# Worked example: maximum atomic spin moment, change in volume per atom and gap between filled and empty levels of point defects in crystals that contain zinc

The table below lists the maximum atomic spin moment, change in volume per atom and gap between filled and empty levels of 6 point defects in crystals that contain zinc, all calculated with r2SCAN in the unnamed code.

```
crystal     crystal structure                                                               defect  max. spin moment of an atom (μB)  change in volume (%)  gap between filled and empty levels (eV)
ZnS               zinc blende                                                             6.25% Rh                             1.730                  0.37                                      1.15
ZnSnP2                  I-42d                                           Mo-doped, cell of 40 atoms                             1.260                 -0.92                                      0.82
Cu2ZnSnSe4                I-4                                           Re-doped, cell of 40 atoms                             0.598                 -1.28                                      0.00
Zn2CuAs2O8                P-1                                                              6.25% N                             0.692                  0.49                                      1.14
MgZn5O6                    Cm                                           Ag-doped, cell of 36 atoms                             0.264                  1.61                                      0.00
Zn3CdO4                    Pm  Ag-doped, −1.5% biaxial strain in the (001) plane, cell of 32 atoms                             0.305                  0.45                                      0.21
```

Broadly speaking, the crystals with a larger maximum atomic spin moment are also those with a larger gap between filled and empty levels, though the link is a tendency rather than a rule. Mo-doped ZnSnP2 and Zn2CuAs2O8 with 6.25% N go against this tendency. Mo-doped ZnSnP2 has the larger maximum atomic spin moment (1.260 μB against 0.692 μB), yet its gap between filled and empty levels is smaller: 0.82 eV against 1.14 eV.